Crystals of space group P2: density, minimum direct gap and formation energy

We ran PBEsol calculations in VASP on 8 crystals of space group P2, and what you see in the table are the resulting density, minimum direct gap and formation energy. The mean atomic mass isn't something we calculated. It follows directly from the formula.

```
crystal     density (g/cm³)  minimum direct gap (eV)  formation energy (eV/atom)  mean atomic mass (u)
Si2GeSnS8               2.5                      1.9                     −0.4691                  42.0
ZrGePbO6                3.9                      2.2                     −1.7857                  51.9
Li6BiSbO8               5.3                      2.0                     −1.7901                  31.3
Zr3HfO8                 6.6                      4.3                     −3.5479                  48.3
ZnPb5SeS5               7.2                      0.8                     −0.4762                 111.7
HfSiGeSnO8              7.3                      2.5                     −2.4623                  43.8
LaScTa2O8               7.4                      4.0                     −3.2615                  56.1
TaAl2BiO8               7.6                      1.6                     −2.4121                  47.7
```

There's a tendency here in the other direction. Where the formation energy is higher, the minimum direct gap is usually smaller. If you compare ZrGePbO6 with TaAl2BiO8, it goes against the trend. ZrGePbO6 has the higher formation energy (−1.7857 eV/atom against −2.4121 eV/atom), and still its minimum direct gap (2.2 eV) is larger than that of TaAl2BiO8 (1.6 eV).